Computed densities of states near the Fermi level of crystals that contain niobium

We calculated the densities of states near the Fermi level of 8 crystals that contain niobium. The method was optB88-vdW, and the program was CP2K. The results are in the table. We did not relax the structures here. That had been done earlier with PBEsol. Unlike the other columns, the mean atomic mass was not computed. It was derived from the formula.

```
crystal             DOS within 0.2 eV of the Fermi level (states/eV per atom)  mean atomic mass (u)
Nb6AlBi (Pm-3)                                                            1.3                 99.17
Nb6AlSb (Pm-3)                                                            1.3                 88.27
Nb6AlAs (Pm-3)                                                            1.2                 82.42
Ta2NbC3 (P-62m)                                                           0.6                 81.81
Ti2Nb2Si3Ge (Pmm2)                                                        0.5                 54.80
NbN (WC type)                                                             0.1                 53.46
Zr4NbN5 (I4/mmm)                                                          0.3                 52.78
Ti2Nb2CN3 (Pmmm)                                                          0.4                 41.95
```

The mean atomic mass was almost equal for Nb6AlAs (82.42 u) and Ta2NbC3 (81.81 u). The density of states near the Fermi level was not: 1.2 states/eV per atom and 0.6 states/eV per atom. Mean atomic mass and density of states near the Fermi level tended to rise together. A higher mean atomic mass usually came with a higher density of states near the Fermi level. Compare NbN with Ti2Nb2CN3. The mean atomic mass of NbN was 53.46 u, that of Ti2Nb2CN3 was 41.95 u. The density of states near the Fermi level came to 0.1 states/eV per atom and 0.4 states/eV per atom. So the density of states near the Fermi level of NbN was lower, against the tendency. The mean density of states near the Fermi level was 1.3 states/eV per atom for the 3 crystals that contain aluminium. It was 0.4 states/eV per atom for all other crystals.